Here we give the density and volume per atom of 7 crystals of space group Cm. The values come from PET-MAD-S 1.6 calculations in UPET. Unlike the other columns, the mean atomic mass follows directly from the formula.

```
crystal       mean atomic mass (u)  density (g/cm³)  volume per atom (Å³)
AlGaO3                       28.94            4.835                 9.939
Hf3W4Si5                    117.60           11.815                16.529
W2GeSn3                     132.74           12.075                18.254
Si7Ge3                       41.45            3.297                20.877
Ge2Sb2S5                     61.01            4.046                25.036
AlGaIn3Sb4As                100.31            5.366                31.043
ZnCd3Te4                    114.13            5.667                33.441
```

ZnCd3Te4 has the largest volume per atom in the table, 33.441 Å³. AlGaO3 has the smallest, 9.939 Å³. In this table, the mean atomic mass and the volume per atom show no clear relation.